Calculated volume per atom, band gap and density of crystals of space group Pmm2 that contain phosphorus

The table below lists the volume per atom, band gap and density of 11 crystals of space group Pmm2 that contain phosphorus, calculated with PBEsol in VASP 6.6.1.

```
crystal      volume per atom (Å³)  band gap (eV)  density (g/cm³)
Al3GaAs3P                  22.207           1.23             3.80
AlGaInP3                   21.879           1.21             3.85
Al4BiSbP2                  25.039           0.15             4.15
AlGa3SbP3                  22.104           0.68             4.23
AlGaSbP                    24.336           0.22             4.25
AlIn3P4                    24.014           1.08             4.28
GaBSbP                     18.602           0.00             5.21
In4As3P                    27.533           0.00             5.39
In4BiSb2P                  32.862           0.00             5.95
Cd3BiP                     27.190           0.00             7.05
TaNb3BiAsP2                17.624           0.00             9.49
```

For most of the crystals, a higher density goes together with a smaller band gap. One departure from the trend involves AlIn3P4 and Al4BiSbP2: AlIn3P4 has the higher density of the two (4.28 g/cm³ versus 4.15 g/cm³) but the larger band gap (1.08 eV versus 0.15 eV). Those 6 crystals that contain aluminium show a mean band gap of 0.76 eV, whereas the others show 0.00 eV.